A comparison of surface energy and mean nearest-neighbour distance across films that contain scandium

The surface energy and mean nearest-neighbour distance shown below were computed for 18 films that contain scandium using PET-OMAD-S in UPET.

| crystal | crystal structure | film | surface energy (J/m²) | mean nearest-neighbour distance (Å) |
|---|---|---|---|---|
| LuScBiSb(11-20) | R3m | 8.6 Å | 0.873 | 2.892 |
| Sc2ZnPb(110) | P4/mmm | 9.8 Å | 0.947 | 2.890 |
| ScSb(001) | rock salt | 14.7 Å | 0.632 | 2.861 |
| Sc2Al(10-10) | P6_3/mmc | 8.4 Å | 1.524 | 2.851 |
| NaScPd2(110) | P4/mmm | 4.6 Å | 0.854 | 2.704 |
| Sc2Ta2GaAs(110) | F222 | 11.4 Å | 1.820 | 2.695 |
| ScAuGe(100) | P4/nmm | 4.8 Å | 0.848 | 2.675 |
| ScAuSi(11-20) | P-6m2 | 6.3 Å | 1.541 | 2.576 |
| ScN(001) | rock salt | 6.8 Å | 1.372 | 2.181 |
| Sc3In2N5(010) | Immm | 4.6 Å | 1.030 | 2.178 |
| ScInN2(11-20) | R-3m | 8.1 Å | 2.171 | 2.166 |
| Y2ScInN4(11-20) | R-3m | 6.7 Å | 2.008 | 2.151 |
| ScTaB2(100) | Pmn2_1 | 4.7 Å | 2.886 | 2.063 |
| ScAlN2(110) | P4/mmm | 6.5 Å | 1.190 | 2.062 |
| Y2ScAlN4(11-20) | R3m | 6.5 Å | 1.947 | 2.062 |
| Sc3Al2N5(100) | C2/m | 13.2 Å | 2.982 | 2.031 |
| ScOF(010) | P2_1/c | 10.2 Å | 2.007 | 2.019 |
| Sc2GaN3(10-10) | P-3m1 | 5.4 Å | 2.114 | 1.952 |

A higher surface energy generally goes along with a smaller mean nearest-neighbour distance in this set. Among the departures from this tendency is Sc2Ta2GaAs(110). Its surface energy of 1.820 J/m² exceeds the 1.030 J/m² of Sc3In2N5(010), whereas its mean nearest-neighbour distance (2.695 Å) is larger than the 2.178 Å found for Sc3In2N5(010). The mean nearest-neighbour distance ranges from 1.952 Å for Sc2GaN3(10-10) to 2.892 Å for LuScBiSb(11-20).